### Computed mean nearest-neighbour distance and work function for films with (110) faces

For 20 films with (110) faces, I calculated the mean nearest-neighbour distance and work function with PBEsol as implemented in the unnamed plane-wave code. The results are collected in the following table.

| crystal | crystal structure | film | mean nearest-neighbour distance (Å) | work function (eV) |
|---|---|---|---|---|
| RaHf2(110) | – | 11 Å, Hf at the surface | 2.95 | 3.6 |
| AlNiCu(110) | I4mm | 6.2 Å | 2.42 | 4.8 |
| Y4TaN5(110) | I4 | 5.3 Å | 2.18 | 2.5 |
| Al2RhRu(110) | – | 10 Å, Al at the surface | 2.55 | 4.8 |
| Ta5RuW4(110) | P4/mmm | 4.5 Å | 2.61 | 4.7 |
| EuB6(110) | Pm-3m | 14.6 Å | 1.85 | 5.0 |
| FeNi(110) | P4/mmm | 10.5 Å | 2.45 | 4.7 |
| W4Mo3(110) | I4/mmm | 4.4 Å | 2.56 | 4.6 |
| TaNbC2(110) | P4/mmm | 4.5 Å | 2.13 | 3.4 |
| In2Ir(110) | – | 9 Å, In at the surface | 2.69 | 4.4 |
| Hf4CdAu(110) | – | 9 Å, Cd at the surface | 2.87 | 4.3 |
| TaWMo2(110) | Heusler | 6.7 Å | 2.68 | 4.8 |
| Al2NiCu(110) | P4/mmm | 6.1 Å | 2.47 | 4.8 |
| TaVC2(110) | P4/mmm | 4.3 Å | 2.05 | 3.7 |
| Zn2Cu2AgPdPt2(110) | – | 9 Å, Pd at the surface | 2.59 | 5.0 |
| Ag3Au11Pt4(110) | – | 8 Å, Pt at the surface | 2.70 | 5.3 |
| InIrSn(110) | – | 9 Å, Sn at the surface | 2.69 | 4.5 |
| AgAu5(110) | C2/m | 8.2 Å | 2.76 | 4.9 |
| LiAg(110) | – | 11 Å, Li at the surface | 2.66 | 3.5 |
| Al3Ni2Au3(110) | P4mm | 6.9 Å | 2.54 | 4.8 |

In this table I see no clear relation between the mean nearest-neighbour distance and the work function. TaWMo2(110) and LiAg(110) have nearly the same mean nearest-neighbour distance (2.68 Å and 2.66 Å), but clearly different work functions (4.8 eV and 3.5 eV). The mean work function is 3.8 eV among the 5 crystals that contain tantalum and 4.6 eV among the others.